Point defects in crystals that contain zinc: gap between filled and empty levels and maximum atomic spin moment

Listed below are 11 point defects in crystals that contain zinc with their gap between filled and empty levels and maximum atomic spin moment, as obtained from HSE06 calculations in VASP. All structures had been relaxed with r2SCAN before these calculations.

| crystal | crystal structure | defect | gap between filled and empty levels (eV) | max. spin moment of an atom (μB) |
|---|---|---|---|---|
| Mg2ZnO3 | P-3m1 | Cu-doped, cell of 54 atoms | 2.28 | 0.748 |
| ZnN6 | C2 | Cl interstitial, cell of 29 atoms | 0.94 | 0.252 |
| Zn5Te4S | R3m | Sb-doped, cell of 40 atoms | 0.89 | 0.317 |
| Zn2GaNO2 | Cmc2_1 | Cd-doped, cell of 36 atoms | 0.84 | 0.318 |
| ZnCd2Hg3Te3S3 | Cm | Te-on-Hg antisite (site 1 of 2), cell of 36 atoms | 0.61 | 0.000 |
| Zn3Al2S6 | R3 | 4.17% P | 0.47 | 0.215 |
| Zn2CdO3 | Cm | 25% Mn | 0.39 | 4.491 |
| Ba2ZnGe2O7 | P-42_1m | Ba vacancy, cell of 23 atoms | 0.39 | 0.276 |
| ZnCd5Te5S | P3m1 | Cd vacancy (site 4 of 5), cell of 35 atoms | 0.00 | 0.000 |
| ZnO | P6_3mc | 25% Cu | 0.00 | 0.640 |
| MgZnSnO4 | Imma | Mg-on-Sn antisite, cell of 28 atoms | 0.00 | 0.423 |

Sorting the entries by gap between filled and empty levels does not bring the maximum atomic spin moment into any clear order. Averaged over the 3 crystals that contain cadmium, the maximum atomic spin moment is 1.497 μB. Over the others it is 0.399 μB.